For 14 crystals of space group C2/m that contain nitrogen, we calculated the effective hole mass and mean nearest-neighbour distance with PBEsol, using the unnamed code, and the results are collected in the table below. No calculation is needed for the mean atomic mass, which follows from the formula of each crystal.

| crystal | hole mass (mₑ) | mean nearest-neighbour distance (Å) | mean atomic mass (u) |
|---|---|---|---|
| Sc4GaN5 | 0.432 | 2.195 | 32 |
| Mg2ZnC3N6 | 0.974 | 1.468 | 20 |
| YAl4N5 | 0.501 | 2.009 | 27 |
| B2SbN3 | 0.824 | 1.557 | 31 |
| Y6AlGaN8 | 0.452 | 2.315 | 46 |
| Sc3GaN4 | 0.462 | 2.184 | 33 |
| Ca2TaN3 | 0.515 | 2.205 | 51 |
| Sc3AlGa2N6 | 0.257 | 2.113 | 32 |
| SiGe4SnN8 | 0.767 | 1.927 | 39 |
| Mg2TaN3 | 0.503 | 2.125 | 45 |
| YIn4N5 | 0.481 | 2.298 | 62 |
| MgZn2C3N6 | 0.841 | 1.466 | 23 |
| Sc4AlInN6 | 0.493 | 2.160 | 34 |
| Y3Sc2InN6 | 0.451 | 2.285 | 46 |

Of all the entries, Mg2ZnC3N6 reaches the largest effective hole mass, 0.974 mₑ, whereas Sc3AlGa2N6 shows the smallest, 0.257 mₑ. Crystals with a larger mean nearest-neighbour distance tend to have a smaller effective hole mass.

Compare Ca2TaN3 with Sc3AlGa2N6. The mean nearest-neighbour distance is larger for Ca2TaN3 (2.205 Å against 2.113 Å), but the effective hole mass of Ca2TaN3 is larger (0.515 mₑ against 0.257 mₑ). The 3 crystals that contain magnesium have a mean effective hole mass of 0.773 mₑ, while the others average 0.512 mₑ.